Values of density and volume per atom for 14 crystals that contain tantalum are given below. They were computed with MACE using MACE-MPA-0. Unlike the other columns, mean atomic mass does not come from the calculations but from the formula.

| crystal | structure | density (g/cm³) | mean atomic mass (u) | volume per atom (Å³) |
|---|---|---|---|---|
| LaTaZn2N4 | I-4m2 | 7.92 | 63.33 | 13.28 |
| HfTa3Se5O3 | Pmm2 | 8.05 | 97.02 | 20.00 |
| TaP4 | C2/c | 5.90 | 60.97 | 17.15 |
| TaAl2 | P6_222 | 7.85 | 78.30 | 16.57 |
| TaVIn2O8 | Amm2 | 5.48 | 49.13 | 14.89 |
| TaSi2 | P6_422 | 9.08 | 79.04 | 14.46 |
| ZrTi2TaSi8 | Pmm2 | 5.48 | 49.38 | 14.97 |
| TiTa2VC4 | P2/m | 10.17 | 63.59 | 10.39 |
| TaMo5 | P4/mmm | 11.38 | 110.12 | 16.07 |
| Ta3Al | P6_3/mmc | 13.64 | 142.46 | 17.34 |
| Ba3CaTa2O9 | P-3m1 | 6.99 | 63.86 | 15.17 |
| TaSn | P6_3/mmc | 9.17 | 149.83 | 27.14 |
| TaW | Amm2 | 17.74 | 182.39 | 17.07 |
| Ta2N3 | Pnma | 13.39 | 80.78 | 10.01 |

Density and mean atomic mass tend to rise together across the table. The tendency does not hold for TiTa2VC4 compared with HfTa3Se5O3. Although TiTa2VC4 has the higher density (10.17 g/cm³, against 8.05 g/cm³ for HfTa3Se5O3), its mean atomic mass of 63.59 u is lower than the 97.02 u of HfTa3Se5O3. Volume per atom: 20.00 Å³ for HfTa3Se5O3, 10.39 Å³ for TiTa2VC4. This difference outweighs the heavier atoms of HfTa3Se5O3, which is therefore the less dense crystal. The tendency also fails for Ta2N3 relative to TaSn. With density values of 13.39 g/cm³ and 9.17 g/cm³, Ta2N3 has the higher density, whereas its mean atomic mass of 80.78 u is lower than the value of 149.83 u for TaSn. Although TaSn has heavier atoms, its volume per atom of 27.14 Å³, compared with 10.01 Å³ for Ta2N3, makes it the less dense of the two.